# Calculated minimum direct gaps of crystals that contain sulfur

Below are 10 crystals that contain sulfur. Their minimum direct gaps come from calculations with PW91 in GPAW. The relaxation of the structures was done beforehand, with PBEsol. The column with the mean atomic mass needs no calculation. The formula is enough to find it.

| crystal | mean atomic mass (u) | minimum direct gap (eV) |
|---|---|---|
| Pb4Se3S (I4/mmm) | 137.2 | 0.172 |
| Zn4TeS3 (P3m1) | 60.7 | 0.310 |
| Pb2TeS (R-3m) | 143.5 | 0.482 |
| Sr2SeSO2 (R3m) | 53.0 | 0.603 |
| ZnCd2SeS2 (Imm2) | 72.2 | 1.147 |
| Zn2SeS (R3m) | 60.4 | 1.505 |
| ZrHfSe2S2 (C2) | 82.0 | 1.978 |
| ZnS (P6_3mc) | 48.7 | 2.231 |
| ZnS (wurtzite) | 48.7 | 2.263 |
| Li3PS4 (I-42m) | 22.5 | 2.865 |

The minimum direct gap is largest for Li3PS4, at 2.865 eV. It is smallest for Pb4Se3S, at 0.172 eV. In most cases, a higher mean atomic mass goes with a smaller minimum direct gap. There may be exceptions. ZrHfSe2S2 does not fit the trend when compared with Sr2SeSO2. It has the higher mean atomic mass of the two (82.0 u and 53.0 u). However, its minimum direct gap is larger (1.978 eV and 0.603 eV). The mean atomic mass of Zn4TeS3 (60.7 u) is close to that of Zn2SeS (60.4 u). The minimum direct gap is not close, though. It is 0.310 eV for Zn4TeS3 and 1.505 eV for Zn2SeS.